## Data on crystals of two elements: density, volume per atom and density of states near the Fermi level

This table gives density, volume per atom and density of states near the Fermi level for 14 crystals of two elements. They were computed in VASP at the PBEsol level. The mean atomic mass is taken from the formula rather than from the calculations.

\begin{tabular}{lrrrrr}
\hline
crystal & structure & mean atomic mass (u) & density (g/cm³) & volume per atom (Å³) & DOS within 0.2 eV of the Fermi level (states/eV per atom) \\
\hline
InAu3 & I4/mmm & 176 & 16.4 & 17.89 & 0.30 \\
NbPt & R-3m & 144 & 14.9 & 16.01 & 0.77 \\
CdAu & CsCl type & 155 & 14.0 & 18.35 & 0.25 \\
Ag2Au & Cmcm & 138 & 13.6 & 16.76 & 0.29 \\
PtO2 & P4\_2/mnm & 76 & 11.5 & 10.90 & 0.51 \\
Co3Pd2 & C2/m & 78 & 10.6 & 12.23 & 0.94 \\
In3Ag5 & Pm & 110 & 9.7 & 18.90 & 0.27 \\
In2Pd & Immm & 112 & 9.6 & 19.28 & 0.23 \\
LuTe2 & P4/nmm & 143 & 8.8 & 27.14 & 0.17 \\
Fe4Co & I4/m & 56 & 8.5 & 11.00 & 0.73 \\
CuSn2 & I4/mmm & 100 & 8.0 & 20.84 & 0.39 \\
InSb & WC type & 118 & 7.6 & 26.00 & 0.48 \\
Sn7C & P-43m & 105 & 6.0 & 29.27 & 0.34 \\
SiSn7 & Cm & 107 & 5.4 & 32.73 & 0.08 \\
\hline
\end{tabular}

At 0.94 states/eV per atom, the density of states near the Fermi level of Co3Pd2 is the highest in the table. The lowest is that of SiSn7, at 0.08 states/eV per atom. A higher density of states near the Fermi level is, as a rule, accompanied by a smaller volume per atom. Compare InSb and CdAu: the density of states near the Fermi level is 0.48 states/eV per atom for InSb and 0.25 states/eV per atom for CdAu, while the volume per atom is 26.00 Å³ and 18.35 Å³. So the crystal with the higher density of states near the Fermi level here has the larger volume per atom.